The table below gives the longitudinal speed of sound and basal-plane lattice thermal conductivity at 300 K of 6 crystals of space group P3m1, calculated with PET-OMat-S in UPET. I should add that the mean atomic mass comes from the formula, not from the calculations.

```
crystal,mean atomic mass (u),longitudinal speed of sound (km/s),basal-plane lattice thermal conductivity at 300 K (W/(m K))
In6SbP5,80,4.3,10.4
AlGaSbP,62,4.9,23.0
MgZn2SeS2,50,5.0,13.5
Ga2InAsP2,65,5.0,28.3
YScAlN3,34,8.2,6.4
B2PN,17,11.9,35.3
```

- The highest longitudinal speed of sound belongs to B2PN (11.9 km/s), and the lowest longitudinal speed of sound to In6SbP5 (4.3 km/s).
- The longitudinal speed of sound and the mean atomic mass tend to move in opposite directions: crystals with a higher longitudinal speed of sound mostly show a lower mean atomic mass.
- For Ga2InAsP2 and AlGaSbP the tendency is reversed. The longitudinal speed of sound is 5.0 km/s for Ga2InAsP2 and 4.9 km/s for AlGaSbP, while the mean atomic mass is 65 u and 62 u, so that the mean atomic mass of Ga2InAsP2 is higher despite its higher longitudinal speed of sound.